Values: volume per atom and density of 12 crystals of four elements, obtained from PET-OMat-S calculations run in UPET 0.3.1. Unlike the other columns, the mean atomic mass is fixed by the formula.

| crystal | structure | mean atomic mass (u) | volume per atom (Å³) | density (g/cm³) |
|---|---|---|---|---|
| TiTaNbN3 | P-6m2 | 60.62 | 10.4 | 9.65 |
| TiNbMo2O8 | C2/m | 38.39 | 12.0 | 5.33 |
| CsVAs2Te7 | C2 | 111.54 | 42.3 | 4.38 |
| ScAl2BN4 | Pm | 20.72 | 10.3 | 3.34 |
| Al2TlAsC | P4mm | 69.06 | 21.0 | 5.47 |
| Al2In4As3N3 | P3m1 | 65.00 | 20.3 | 5.33 |
| Sr2NbGaO6 | P4/mmm | 43.39 | 13.0 | 5.55 |
| ZrHfSi3Ge | C2 | 71.10 | 16.9 | 6.98 |
| HfTiCo2Sb2 | R3m | 97.96 | 17.9 | 9.10 |
| CdSn2TeSe2 | Imm2 | 105.90 | 28.3 | 6.22 |
| Al2GaInN4 | P-4m2 | 36.82 | 12.1 | 5.04 |
| MgSnSeS | Pmm2 | 63.51 | 24.6 | 4.28 |

At the extremes of volume per atom stand CsVAs2Te7 with 42.3 Å³ and ScAl2BN4 with 10.3 Å³. Broadly, mean atomic mass and volume per atom rise together, so a higher mean atomic mass usually means a larger volume per atom. Compare ZrHfSi3Ge and MgSnSeS: the mean atomic mass is 71.10 u against 63.51 u, so higher for ZrHfSi3Ge, but the volume per atom of ZrHfSi3Ge, 16.9 Å³, is smaller than the 24.6 Å³ of MgSnSeS. The 3 crystals that contain arsenic have a mean volume per atom of 27.9 Å³, the others one of 16.2 Å³.